For 8 crystals of space group Cmcm I computed the band gaps with LDA. The calculations were carried out in GPAW, and the table summarizes the results. I took the crystal structures from earlier relaxations performed with PBEsol. I obtained the mean atomic mass from the chemical formula alone, not from the calculations.

```
crystal	band gap (eV)	mean atomic mass (u)
Na2SO4	4.92	20.3
Na2SeO4	3.24	27.0
Na2TeO4	2.07	33.9
LaMnSi2	0.00	62.5
AgBiSCl2	0.97	84.0
HfTiSi	0.00	84.8
AlPtRu	0.00	107.7
BaPb	0.00	172.3
```

Crystals with a larger band gap tend to have a lower mean atomic mass, although the trend is not strict. The trend breaks down for AgBiSCl2 relative to LaMnSi2. Its band gap is larger, at 0.97 eV against 0.00 eV, but its mean atomic mass is higher, at 84.0 u against 62.5 u.

In the series Na2SO4 4.92 eV, Na2SeO4 3.24 eV, Na2TeO4 2.07 eV, where only one element changes down a group, the band gap falls at every step. I find a mean band gap of 3.41 eV for the 3 crystals that contain oxygen, and of 0.19 eV for the rest. It is well established that LDA tends to give band gaps below the measured values.